Below are calculated mean nearest-neighbour distance and surface energy for 11 films with (110) faces that contain sulfur. The calculations used PET-OMat-S and ran in UPET.

```
crystal,crystal structure,film,mean nearest-neighbour distance (Å),surface energy (J/m²)
Pb5TeS4(110),I4/m,20.1 Å,2.850,0.236
SnSeS(110),I4_1md,10.6 Å,2.595,0.250
Sn2SeS3(110),Imm2,15.7 Å,2.591,0.261
SnS(110),Pnma,7.6 Å,2.593,0.279
Pb6Te2SeS3(110),P2/m,11.5 Å,2.868,0.286
HfSnS4(110),Imma,10.3 Å,2.464,0.344
CdS(110),zinc blende,6.2 Å,2.510,0.381
ZnS(110),zinc blende,9.5 Å,2.311,0.422
ZrTiS2(110),P4mm,9.8 Å,2.474,0.509
TaAgS3(110),Cmcm,13.2 Å,2.454,0.708
CoMo2S4(110),C2/m,9.2 Å,2.297,0.778
```

- Crystals with a higher surface energy mostly have a smaller mean nearest-neighbour distance. The rule is not strict, though.
- The tendency does not hold for Pb6Te2SeS3(110) and SnSeS(110). With 0.286 J/m² against 0.250 J/m², Pb6Te2SeS3(110) has the higher surface energy, but with 2.868 Å against 2.595 Å, its mean nearest-neighbour distance is larger.
- At the top for surface energy stands CoMo2S4(110), with 0.778 J/m². At the bottom stands Pb5TeS4(110), with 0.236 J/m².